Using PBEsol as implemented in VASP, we obtain the formation energy, band gap and volume per atom of 11 crystals that contain selenium, shown in the table.

| crystal | structure | formation energy (eV/atom) | band gap (eV) | volume per atom (Å³) |
|---|---|---|---|---|
| Ga2Ag2SeS3 | C2 | -0.492 | 0.77 | 21.70 |
| ScAuSe2 | R-3m | -0.968 | 0.44 | 25.35 |
| Hg2Pb4SeS5 | P3m1 | -0.267 | 0.29 | 31.54 |
| HfSn3Se8 | R-3m | -0.542 | 0.00 | 26.08 |
| Hg4Te2SeS | P1 | -0.148 | 0.00 | 30.76 |
| ZnCu2SnSe3S | Cm | -0.393 | 0.00 | 21.85 |
| AlInSe3 | R-3c | -0.528 | 0.00 | 22.53 |
| Ag4TeSe2S3 | C2/m | -0.035 | 0.00 | 19.41 |
| As2Se | I4_1/amd | 0.044 | 0.00 | 21.08 |
| NaCu4Se2S2 | P3m1 | -0.344 | 0.00 | 17.55 |
| Zn3Cd2HgTe3Se3 | P31m | -0.376 | 0.00 | 28.14 |

The volume per atom ranges from 17.55 Å³ for NaCu4Se2S2 to 31.54 Å³ for Hg2Pb4SeS5. Across the table, the formation energy does not follow the volume per atom in any clear way. The 3 crystals that contain mercury have a mean volume per atom of 30.15 Å³, and the others one of 21.94 Å³.